## Calculated values: lattice parameter b, density and bulk modulus of crystals of space group Pm that contain phosphorus

For 15 crystals of space group Pm that contain phosphorus I calculated lattice parameter b, density and bulk modulus with PBE. The runs were done in VASP, and the results are in the table.

| crystal | b (Å) | density (g/cm³) | bulk modulus (GPa) |
|---|---|---|---|
| Al4PN3 | 3.30 | 3.0 | 146.91 |
| Al3BP2N2 | 3.38 | 2.8 | 135.74 |
| Al2GaInP2N2 | 3.56 | 4.1 | 104.74 |
| Al4AsP3 | 3.93 | 2.6 | 70.19 |
| Al4As3P | 4.02 | 3.2 | 63.67 |
| Ga4SbAsP2 | 4.06 | 4.7 | 61.29 |
| Al4SbAs2P | 4.10 | 3.5 | 65.02 |
| In4As2PN | 4.12 | 5.5 | 60.28 |
| AlGaSbP | 4.15 | 4.1 | 58.06 |
| Al3GaSb2AsP | 4.19 | 4.0 | 58.26 |
| Al2Ga2Sb2AsP | 4.19 | 4.3 | 55.76 |
| Al2In2SbAs2P | 4.24 | 4.5 | 54.97 |
| AlIn3SbAs2P | 4.32 | 4.9 | 50.87 |
| In4SbAs2P | 4.41 | 5.2 | 46.94 |
| In4Sb2AsP | 4.49 | 5.2 | 43.64 |

Bulk modulus and lattice parameter b run against each other here: a higher bulk modulus mostly comes with a smaller lattice parameter b. The tendency breaks for Al4SbAs2P and Al4As3P. Although the bulk modulus of Al4SbAs2P (65.02 GPa) is higher than that of Al4As3P (63.67 GPa), the lattice parameter b of Al4SbAs2P (4.10 Å) is larger than that of Al4As3P (4.02 Å). Splitting the table, the 4 crystals that contain nitrogen average 111.92 GPa in bulk modulus, against 57.15 GPa for all others. The highest bulk modulus in the table belongs to Al4PN3 (146.91 GPa), the lowest to In4Sb2AsP (43.64 GPa).